## Crystals of four elements compared by effective electron mass, formation energy and density

Each row of the table belongs to one of 10 crystals of four elements and shows its effective electron mass, formation energy and density, as Quantum ESPRESSO calculates them with PBEsol.

```
crystal,structure,electron mass (mₑ),formation energy (eV/atom),density (g/cm³)
Mg2Zn3CdO6,Cm,0.185,-1.764,5.0
Al2Ga3InN6,Cm,0.190,-0.769,5.5
KSr2AsBr2,P-6m2,0.216,-1.628,3.8
HfTiPb2O6,P4/mmm,0.266,-2.468,9.5
BaSrPb2O6,Pmma,0.471,-1.794,8.0
GaIn2Cu3O6,P-3m1,0.489,-1.207,6.4
La2CdSnO6,P2_1/c,0.601,-2.477,7.1
Sr2ZrHfO6,Pmna,0.623,-3.443,6.6
Sc2AlBiO6,P-6m2,0.677,-2.586,5.5
Li2TiGeO5,P4/nmm,2.397,-2.407,3.7
```

In most cases, a crystal with a larger effective electron mass shows a lower formation energy. The tendency does not hold for GaIn2Cu3O6 and Mg2Zn3CdO6. Although GaIn2Cu3O6 has a larger effective electron mass (0.489 mₑ against 0.185 mₑ), its formation energy is higher than that of Mg2Zn3CdO6 (-1.207 eV/atom against -1.764 eV/atom).